Band gap and electron affinity of films with (100) faces

We calculated the band gap and electron affinity of 7 films with (100) faces with revPBE, using VASP. The table collects the results. The geometries come from an earlier relaxation with PBEsol, not from the method used for the values.

```
crystal          crystal structure                    film  band gap (eV)  electron affinity (eV)
CsHF2(100)                       –   9 Å, F at the surface            6.3                     1.0
Cs3H3Br2F4(100)                  –  9 Å, Br at the surface            4.3                     1.9
CaLi2SiO4(100)               I-42m                  12.6 Å            4.1                     2.6
YAlO3(100)                    Pnma                   8.0 Å            3.6                     2.5
TiO2(100)                     Pbcn                   9.1 Å            2.5                     5.2
SiGe(100)                     Iba2         6.8 Å, H-capped            0.6                     3.6
NaCuSe(100)                 P4/nmm                  10.1 Å            0.2                     3.2
```

The band gap ranges from 0.2 eV for NaCuSe(100) up to 6.3 eV for CsHF2(100). Crystals with a larger electron affinity mostly have a smaller band gap. NaCuSe(100) and TiO2(100) are one counterexample. The electron affinity of TiO2(100) (5.2 eV) is larger than that of NaCuSe(100) (3.2 eV), but the band gap of TiO2(100) (2.5 eV) is larger than that of NaCuSe(100) (0.2 eV).